In the table, 11 crystals of three elements are listed together with their minimum direct gap and effective hole mass, obtained from WC calculations performed in FLEUR. Prior to these calculations, the structures had been relaxed using r2SCAN.

| crystal | structure | minimum direct gap (eV) | hole mass (mₑ) |
|---|---|---|---|
| Sr2CaO3 | P-3m1 | 3.440 | 0.800 |
| LuYO3 | R-3c | 2.991 | 0.843 |
| Sr2CaSe3 | P-3m1 | 2.747 | 0.403 |
| LaLuO3 | P-6m2 | 2.102 | 1.697 |
| CaAl2C2 | P-3m1 | 1.813 | 0.475 |
| AlAuS2 | P6_3/mmc | 1.709 | 0.619 |
| TaIrGe | half-Heusler | 1.601 | 0.661 |
| SrCaTe2 | P4/mmm | 1.584 | 0.323 |
| TaIrSn | half-Heusler | 1.523 | 0.698 |
| LiInTe2 | P3m1 | 0.909 | 0.385 |
| KGeI3 | cubic perovskite | 0.375 | 0.037 |

When the crystals are compared in pairs, the one with the larger effective hole mass usually also has the larger minimum direct gap. A counterexample is TaIrSn, whose effective hole mass (0.698 mₑ) is larger than that of Sr2CaSe3 (0.403 mₑ) but whose minimum direct gap (1.523 eV) is smaller than the value for Sr2CaSe3 (2.747 eV). Similarly, the results for LaLuO3 and Sr2CaO3 do not fit the tendency. With 1.697 mₑ and 0.800 mₑ, respectively, the effective hole mass is larger for LaLuO3, but the minimum direct gap of LaLuO3, 2.102 eV, is smaller than that of Sr2CaO3, 3.440 eV. The smallest effective hole mass was calculated for KGeI3, 0.037 mₑ, whereas LaLuO3 reaches the largest effective hole mass in the set, 1.697 mₑ.